This table gives calculated values of mean nearest-neighbour distance, elastic constant C12 and elastic constant C11 for 18 crystals of space group Pm-3m. The calculations were done with PBEsol in GPAW 26.7.0.

```
crystal   mean nearest-neighbour distance (Å)  C12 (GPa)  C11 (GPa)
SrB6                                     1.89      14.97        428
AlFe3C                                   2.02      45.65        462
Zr3VC4                                   2.28     108.85        517
Hf3TaC4                                  2.28     110.73        613
LaRh3B                                   2.29     115.87        318
Sc3AlC                                   2.42      42.12        236
Sc3SnB                                   2.49      28.92        210
Sc3PbB                                   2.50      27.62        201
Lu3TlC                                   2.55      34.52        216
Y3PbC                                    2.63      34.28        186
Ge4SeS3                                  2.70       7.60        199
Mg3ZnSe4                                 2.70      38.54        130
Ca3PCl3                                  2.81      13.75        104
Ca3AsCl3                                 2.84      12.73         99
Ca3SbCl3                                 2.94      10.60         85
Na3SbTe4                                 3.09       5.34         90
Ca4Te3Se                                 3.10      14.86         98
Ba3PbS4                                  3.13      16.78        112
```

The elastic constant C11 ranges from 85 GPa for Ca3SbCl3 up to 613 GPa for Hf3TaC4. In most cases, a crystal whose mean nearest-neighbour distance is larger has a lower elastic constant C11. Not every pair follows this. The elastic constant C11 of Ba3PbS4 (112 GPa) is higher than that of Ca3SbCl3 (85 GPa), even though Ba3PbS4 has a larger mean nearest-neighbour distance, 3.13 Å against 2.94 Å. Two crystals can share nearly the same mean nearest-neighbour distance and still differ in elastic constant C11: Hf3TaC4 has 2.28 Å and 613 GPa, while LaRh3B has 2.29 Å and 318 GPa. The series Ca3PCl3 104 GPa, Ca3AsCl3 99 GPa, Ca3SbCl3 85 GPa changes just one element, going down a group of the periodic table. At each step, the elastic constant C11 decreases.